We calculated the band gap, density and mean nearest-neighbour distance of 15 crystals of four elements with PBE+D3(BJ), using SIESTA 5.4.2, and list them in the following table. The mean atomic mass is taken from the formulas. It is not an output of the calculations.

```
crystal             mean atomic mass (u)  band gap (eV)  density (g/cm³)  mean nearest-neighbour distance (Å)
Mg2SnH2O5 (Imm2)                   24.93          2.220             2.94                                 1.63
NaSr2ClO6 (Fm-3m)                  32.97          0.897             4.66                                 1.97
Zn3AlGaN4 (Cc)                     38.76          0.938             4.53                                 1.90
Al4BiSbP2 (Pmm2)                   62.58          0.182             4.12                                 2.49
Mg7PbTe2Se6 (Amm2)                 69.15          1.976             3.87                                 2.63
MgZnCd2Se4 (Pm)                    78.80          1.110             4.85                                 2.55
AlIn3SbAs3 (P3m1)                  89.75          0.000             5.16                                 2.63
Cs4Ag3AuO4 (Fmm2)                  93.02          1.478             5.72                                 2.37
Mg2HgTe2Se (P3m1)                  97.23          0.625             5.10                                 2.70
Ga3In3Sb4As2 (Cm)                  99.21          0.000             5.48                                 2.62
Cs2AgBiBr6 (Fm-3m)                106.21          1.295             4.81                                 3.06
Zn2BeHgTe4 (C2)                   106.35          1.086             6.12                                 2.62
ZnIn2Te3Se (Cm)                   108.11          0.579             5.58                                 2.64
MgHg3Te2S2 (P3m1)                 118.17          0.000             6.62                                 2.63
CdHgTeSe (R3m)                    129.89          0.000             6.72                                 2.73
```

Across the table, a higher mean atomic mass and a larger mean nearest-neighbour distance generally occur together. Cs4Ag3AuO4 runs against this trend: its mean atomic mass is higher than that of Mg7PbTe2Se6 (93.02 u against 69.15 u), yet its mean nearest-neighbour distance is smaller (2.37 Å against 2.63 Å). The largest mean nearest-neighbour distance in the table belongs to Cs2AgBiBr6 (3.06 Å), the smallest mean nearest-neighbour distance to Mg2SnH2O5 (1.63 Å).